Using LAK as implemented in VASP 6.6.1, the gap between filled and empty levels and maximum atomic spin moment were computed for 12 point defects in crystals that contain oxygen. The table summarizes these values. All structures had first been relaxed using PBEsol, and these calculations start from the relaxed geometries.

\begin{tabular}{lrrrr}
\hline
crystal & crystal structure & defect & gap between filled and empty levels (eV) & max. spin moment of an atom (μB) \\
\hline
MnO & R-3m & Mn vacancy, cell of 27 atoms & 0.0 & 4.5 \\
MgZnCd2O4 & R3m & Cd vacancy (site 2 of 2), cell of 31 atoms & 0.0 & 0.4 \\
LaYNb2O8 & C2 & Li interstitial, cell of 25 atoms & 0.0 & 0.4 \\
MgCo4O8 & R3m & Co vacancy (4-fold site), cell of 25 atoms & 0.0 & 3.0 \\
ZnAl2O4 & spinel & Zn vacancy, cell of 27 atoms & 0.0 & 0.4 \\
Hf2SiSnO8 & I-4m2 & Y-doped, cell of 24 atoms & 0.0 & 0.1 \\
TaAlPb2O6 & Pmm2 & O vacancy (site 2 of 5), cell of 39 atoms & 0.1 & 0.0 \\
Sr2PdO3 & Immm & Au-doped, cell of 30 atoms & 0.1 & 0.3 \\
Ta2NbVO10 & Pm & 10\% N & 0.7 & 0.6 \\
SiGeO4 & P2\_1 & F interstitial, cell of 25 atoms & 1.3 & 0.6 \\
ZrHfTiGeO8 & Pm & 6.25\% N & 1.5 & 0.6 \\
GeTe2O6 & P2\_1/c & 8.33\% F & 1.7 & 0.5 \\
\hline
\end{tabular}

The largest maximum atomic spin moment in the table belongs to the Mn vacancy in MnO (4.5 μB), while the O vacancy in TaAlPb2O6 has the smallest (0.0 μB). For the crystals listed, the gap between filled and empty levels and the maximum atomic spin moment appear to vary independently of each other.